**Crystals of space group R3m: band gap and elastic constant C33**

The table below lists the band gap and elastic constant C33 of 16 crystals of space group R3m, calculated with PBE+D3 in SIESTA 5.4.2.

| crystal | band gap (eV) | C33 (GPa) |
|---|---|---|
| Mg2PCl | 0.28 | 33.16 |
| Mg2PI | 1.17 | 34.31 |
| Mg2PBr | 0.49 | 35.05 |
| GaInS2 | 0.88 | 36.75 |
| NaAgBrCl | 2.47 | 39.95 |
| Sb2TeSeS | 0.48 | 44.42 |
| BiSbTe2Se | 0.23 | 51.89 |
| BaCaCl2F2 | 5.97 | 77.72 |
| MgHgS2 | 0.93 | 85.99 |
| Mg2SeS | 2.78 | 86.08 |
| Cd2SeS | 0.82 | 86.47 |
| MgZnSe2 | 1.80 | 94.97 |
| Al2AsP | 1.41 | 151.88 |
| MgSnN2 | 0.00 | 220.52 |
| MgGeN2 | 0.00 | 282.10 |
| Al2PN | 0.00 | 282.33 |

At the top of the range for elastic constant C33 was Al2PN with 282.33 GPa. At the bottom was Mg2PCl with 33.16 GPa. Across the table, the band gap gave no clear indication of the elastic constant C33. We split the table into the 3 crystals that contain nitrogen and the rest. Their mean elastic constants C33 were 261.65 GPa and 66.05 GPa. Along Mg2PCl 33.16 GPa, Mg2PBr 35.05 GPa, Mg2PI 34.31 GPa, with one element stepping down its group, the elastic constant C33 changed direction along the way.

PBE+D3 usually gives band gaps smaller than those measured.